Below are 13 crystals that contain tellurium with their minimum direct gaps. The values come from calculations with HSE06@PBE, run in GPAW 26.7.0. All structures had been relaxed with PBEsol first. That is a different method from the one used here. The calculations do not give the mean atomic mass. The formula does.

```
crystal             mean atomic mass (u)  minimum direct gap (eV)
Hg3PbTe2Se2 (Cm)                     153                     1.03
CsAuTe (Pmma)                        152                     1.70
Cs2TeI6 (Fm-3m)                      128                     2.15
ZnCd4Te5 (Cm)                        115                     1.58
BaSrGa4Te8 (C2)                      109                     1.26
Na2CdSnTe4 (I-42m)                    98                     1.05
Zn4Te3S (Cm)                          85                     1.50
Bi2TeO6 (R-3)                         71                     4.10
KNaTe (P4/nmm)                        63                     2.80
KLiTe (P4/nmm)                        58                     3.33
Sn2TeO5 (C2/c)                        56                     2.23
TeO2 (P2_12_12_1)                     53                     4.27
Mg6WTeO12 (R-3)                       32                     5.37
```

Crystals with a higher mean atomic mass mostly have a smaller minimum direct gap. CsAuTe is an exception. Its mean atomic mass is higher than that of Na2CdSnTe4 (152 u against 98 u). But its minimum direct gap is larger: 1.70 eV against 1.05 eV.

Split the table into the 4 crystals that contain oxygen and the rest. The mean minimum direct gap is 3.99 eV for the first group and 1.82 eV for the second. The minimum direct gap is largest for Mg6WTeO12 (5.37 eV) and smallest for Hg3PbTe2Se2 (1.03 eV).